Band gap on the k-point mesh, volume per atom and maximum atomic spin moment for a set of crystals that contain sulfur

Listed below are 9 crystals that contain sulfur with their band gap on the k-point mesh, volume per atom and maximum atomic spin moment. The values were calculated in VASP at the PBE+U level. Gaps under 0.1 eV are given as zero.

| crystal | structure | gap on the k-point mesh (eV) | volume per atom (Å³) | max. spin moment of an atom (μB) |
|---|---|---|---|---|
| V2S3O9 | P1 | 2.1 | 14.77 | 1.89 |
| Ba2CoSO6 | C2 | 2.0 | 12.82 | 2.66 |
| CoSO4 | Pnma | 3.0 | 11.81 | 2.76 |
| Sr2CrSO6 | I4/m | 1.5 | 11.57 | 3.70 |
| Li2FeS2O8 | P2_1/c | 4.5 | 12.31 | 3.77 |
| Eu2In2S3O2 | C2/m | 0.0 | 21.34 | 6.71 |
| EuB2S4 | P2_1/c | 2.5 | 19.08 | 6.74 |
| EuPt2SeS2 | P4_12_12 | 0.7 | 27.07 | 6.75 |
| Gd4CdCoS8 | F-43m | 0.6 | 25.30 | 6.87 |

The largest maximum atomic spin moment in the table, 6.87 μB, was found for Gd4CdCoS8. The smallest, 1.89 μB, was found for V2S3O9. Crystals with a larger maximum atomic spin moment mostly had a larger volume per atom as well. One counterexample was Sr2CrSO6, whose maximum atomic spin moment of 3.70 μB was larger than that of V2S3O9, at 1.89 μB. Its volume per atom, 11.57 Å³, was nevertheless smaller than the 14.77 Å³ found for V2S3O9.